**Crystals of space group Pm compared by Debye temperature and formation energy**

Below are 21 crystals of space group Pm. The Debye temperature and formation energy shown for them are PET-MAD-S 1.6 results from UPET.

\begin{tabular}{lrr}
\hline
crystal & elastic Debye temperature (K) & formation energy (eV/atom) \\
\hline
Ga5In3C6 & 405.17 & 0.670 \\
Si4GePb2C5 & 492.04 & 0.495 \\
SiC3N4 & 1334.11 & 0.204 \\
Cu2SeC2SN2 & 279.82 & 0.152 \\
Si5Sn7 & 269.00 & 0.148 \\
InCu3Ag2Sn2 & 188.26 & 0.101 \\
NbW2Mo & 338.60 & -0.036 \\
NbSiC2 & 632.35 & -0.043 \\
Pt2WMo & 338.42 & -0.201 \\
W2Mo2Si5Ge3 & 568.94 & -0.213 \\
ZnHg3TeSe2S & 160.05 & -0.338 \\
Ti2Ta2Si3Ge & 402.46 & -0.385 \\
Al6Sb2AsP3 & 387.22 & -0.496 \\
ZnCd3Te4 & 163.38 & -0.574 \\
Pd2Pt2Si3Ge & 345.01 & -0.577 \\
Cd3Sn2PbS6 & 235.46 & -0.614 \\
TiTa2VC2 & 460.91 & -0.703 \\
ZrHfPdSi & 275.81 & -0.712 \\
Zr3HfSi2Ge2 & 403.48 & -0.881 \\
Mg2Cd2TeS3 & 231.31 & -1.104 \\
ZrHf5N4 & 418.96 & -1.578 \\
\hline
\end{tabular}

Does the Debye temperature follow the formation energy? In this table, not in any clear way. Take the 3 crystals that contain zirconium as one group. Their formation energy averages -1.057 eV/atom. Everything else averages -0.195 eV/atom. In the table, Ga5In3C6 has the highest formation energy. That value is 0.670 eV/atom. At the other end sits ZrHf5N4, with -1.578 eV/atom.

Whether all of these crystals can be made is a separate question. Calculations like these do not answer it. Some of the crystals exist only on paper.